For 7 crystals of space group P4mm, the volume per atom and elastic constant C44 were calculated in UPET at the PET-OMat-S level and are listed below.

| crystal | volume per atom (Å³) | C44 (GPa) |
|---|---|---|
| Au5Pd3 | 16.9 | 44.7 |
| Mn3Cu3Sn2 | 14.6 | 55.6 |
| ScTaFeCo | 14.9 | 65.5 |
| HfTiAg3 | 18.2 | 68.1 |
| NbCo2Mo | 13.9 | 74.8 |
| Co3PtSi4 | 12.3 | 104.3 |
| Al3Co3CuPt | 12.2 | 124.2 |

Of all entries, Al3Co3CuPt has the highest elastic constant C44 at 124.2 GPa, while Au5Pd3 has the lowest at 44.7 GPa. Crystals with a higher elastic constant C44 mostly have a smaller volume per atom, though not in every case. Against the tendency, HfTiAg3 shows a higher elastic constant C44 than Mn3Cu3Sn2 (68.1 GPa vs. 55.6 GPa), while its volume per atom is larger (18.2 Å³ vs. 14.6 Å³). Splitting the table, the 4 crystals that contain cobalt average 92.2 GPa in elastic constant C44, while the remaining ones average 56.1 GPa.